This table collects 12 indium vacancies. Their defect formation energy, maximum shift of a host atom and outward shift of the neighbours were calculated with GPAW at the PBE+D3(BJ) level.

| crystal | crystal structure | defect | defect formation energy (eV) | max. shift of a host atom (Å) | mean outward shift of neighbours (Å) |
|---|---|---|---|---|---|
| Zn3In2S6 | P3m1 | In vacancy (6-fold site), cell of 32 atoms | 4.89 | 0.2 | -0.1 |
| GaIn3Se3S | P3m1 | In vacancy (site 1 of 3), cell of 31 atoms | 2.48 | 1.3 | -0.8 |
| Ga3InSe4 | P3m1 | In vacancy, −1% biaxial strain in the (0001) plane, cell of 31 atoms | 2.93 | 1.2 | 0.1 |
| In4Se3S | P3m1 | In vacancy (site 2 of 4), cell of 31 atoms | 2.46 | 1.3 | -0.8 |
| Ga2InSe3 | P3m1 | In vacancy (site 2 of 2), cell of 35 atoms | 2.29 | 1.3 | -0.7 |
| GaInSe2 | R3m | In vacancy, cell of 27 atoms | 2.98 | 0.6 | -0.1 |
| InSe | P-6m2 | In vacancy (site 2 of 2), cell of 31 atoms | 1.58 | 1.3 | -0.7 |
| Ga3InSe2S2 | P3m1 | In vacancy, cell of 31 atoms | 2.51 | 1.6 | -0.4 |
| GaIn3Se4 | P3m1 | In vacancy (site 1 of 3), cell of 31 atoms | 2.57 | 1.4 | -0.8 |
| Ga2In2TeSe3 | P3m1 | In vacancy (next to 1 Ga and 3 Te), cell of 31 atoms | 1.09 | 1.9 | -0.3 |
| GaInS2 | P6_3mc | In vacancy, +1.5% biaxial strain in the (0001) plane, cell of 31 atoms | 3.30 | 1.2 | 0.1 |
| GaInSeS | P3m1 | In vacancy (next to 1 In and 3 S), cell of 47 atoms | 2.52 | 1.4 | -0.8 |

Among the crystals in the table, the In vacancy in Zn3In2S6 has the highest defect formation energy at 4.89 eV, and the In vacancy in Ga2In2TeSe3 has the lowest at 1.09 eV. Crystals with a higher defect formation energy tend to have a smaller maximum shift of a host atom, though not in every case. An example that goes the other way: the defect formation energy of the In vacancy in Ga3InSe2S2 (2.51 eV) is higher than that of the In vacancy in InSe (1.58 eV), and still the In vacancy in Ga3InSe2S2 has a larger maximum shift of a host atom, 1.6 Å compared with 1.3 Å. For the defect energies, the defects are neutral and atoms are taken from or returned to the pure elements.